Listed below are 11 crystals that contain barium with their density, effective hole mass, band gap and formation energy. The values were calculated in VASP 6.6.1 at the LDA level.

```
crystal         structure  density (g/cm³)  hole mass (mₑ)  band gap (eV)  formation energy (eV/atom)
BaCaHf2O6           Fm-3m            7.706           1.182          3.526                      −3.708
BaSrZr2O6           Fm-3m            5.921           1.177          3.198                      −3.673
BaSrZrTiO6           Pmmm            5.875           1.207          2.261                      −3.604
Ba2HfSi2O8           P4bm            5.577           3.323          4.280                      −3.444
BaZr2PbO6              Pm            7.230           0.671          3.272                      −3.259
BaSrTiSnO6          F-43m            6.388           1.043          3.142                      −3.082
Ba3NbGa3Si2O14       P321            5.189           3.056          3.624                      −2.986
Ba2TaSbO6           Fm-3m            7.502           0.308          1.530                      −2.905
Ba2NbBiO6           Fm-3m            7.234           0.343          2.040                      −2.828
BaSrAgSbO6            I-4            6.799           1.626          0.896                      −2.112
BaAuTeF            P4/nmm            8.871           0.351          0.571                      −1.998
```

In most cases, a larger band gap went with a lower formation energy. Ba3NbGa3Si2O14 and BaSrZrTiO6 went against this. With a band gap of 3.624 eV, Ba3NbGa3Si2O14 exceeded BaSrZrTiO6, at 2.261 eV, yet the formation energy of Ba3NbGa3Si2O14 was −2.986 eV/atom and thus higher than the −3.604 eV/atom of BaSrZrTiO6. The values for Ba2HfSi2O8 and BaCaHf2O6 did not follow the tendency either. The band gap was 4.280 eV for Ba2HfSi2O8 and 3.526 eV for BaCaHf2O6, so it was larger for Ba2HfSi2O8, and yet the formation energy of Ba2HfSi2O8, at −3.444 eV/atom, was higher than the −3.708 eV/atom of BaCaHf2O6.

Calculations with LDA usually give band gaps smaller than those measured.